Here we gather the calculated maximum atomic spin moment, change in volume per atom and maximum gap near the Fermi level of 6 point defects in crystals that contain nitrogen. Every value was obtained with PBEsol using VASP.

\begin{tabular}{lrrrrr}
\hline
crystal & crystal structure & defect & max. spin moment of an atom (μB) & change in volume (\%) & max. gap near the Fermi level (eV) \\
\hline
BN & wurtzite & Hg-doped, cell of 36 atoms & 0.151 & 8.0 & 4.102 \\
GaAl3N4 & P3m1 & C-doped, +3\% biaxial strain in the (0001) plane, cell of 32 atoms & 0.249 & 0.5 & 2.589 \\
Mg3MoN4 & Pmn2\_1 & Ag-doped, cell of 32 atoms & 0.229 & 1.0 & 2.335 \\
TiSi5N8 & Pm & C-doped, cell of 28 atoms & 0.315 & 1.1 & 1.351 \\
AlN & zinc blende & 12.5\% Co & 2.626 & 0.4 & 1.125 \\
Ga3InN4 & P3m1 & Fe-doped, cell of 32 atoms & 3.715 & 0.1 & 0.253 \\
\hline
\end{tabular}

Hg-doped BN stands out with a change in volume per atom of 8.0 %, the largest in the table, while the change in volume per atom of Fe-doped Ga3InN4, at 0.1 %, is the smallest. The table suggests that the change in volume per atom runs against the maximum atomic spin moment, so that a larger maximum atomic spin moment generally goes along with a smaller change in volume per atom. Compare C-doped TiSi5N8 with C-doped GaAl3N4: C-doped TiSi5N8 has the larger maximum atomic spin moment, 0.315 μB against 0.249 μB, while its change in volume per atom of 1.1 % is larger than the 0.5 % of C-doped GaAl3N4.